Crystals of space group C222_1: density, longitudinal speed of sound and Young's modulus

The following table contains calculated values: the density, longitudinal speed of sound and Young's modulus of 15 crystals of space group C222_1, obtained with MACE-MPA-0 in MACE 0.3.16.

```
crystal     density (g/cm³)  longitudinal speed of sound (km/s)  Young's modulus (GPa)
SnSiO4                3.254                                3.75                     44
AlPO4                 2.103                                5.16                     55
GeSn3C2               6.243                                4.70                     94
AlGaBSb3              5.105                                4.25                     66
Li2AlGaO4             3.200                                6.91                    123
Na2CdSiO4             3.513                                5.18                     61
LuSc2TaO7             7.019                                6.26                    225
SiCO4                 2.712                                7.08                    134
AlGaBAs3              4.574                                5.21                     95
NaLiAl2Se4            3.193                                3.51                     22
AlGaBN3               4.542                                9.13                    320
AlGaBP3               3.181                                6.81                    114
NaLiAl2S4             1.972                                5.20                     33
Na2ZnSiO4             3.166                                5.72                     69
SiO2                  2.105                                5.54                     64
```

- The longitudinal speed of sound ranges from 3.51 km/s for NaLiAl2Se4 to 9.13 km/s for AlGaBN3.
- As the Young's modulus increases, the longitudinal speed of sound mostly increases too.
- Not every pair follows this pattern. For AlGaBSb3 the Young's modulus is 66 GPa and for NaLiAl2S4 it is 33 GPa, so AlGaBSb3 has the higher Young's modulus, yet the longitudinal speed of sound of AlGaBSb3, 4.25 km/s, is lower than the 5.20 km/s of NaLiAl2S4.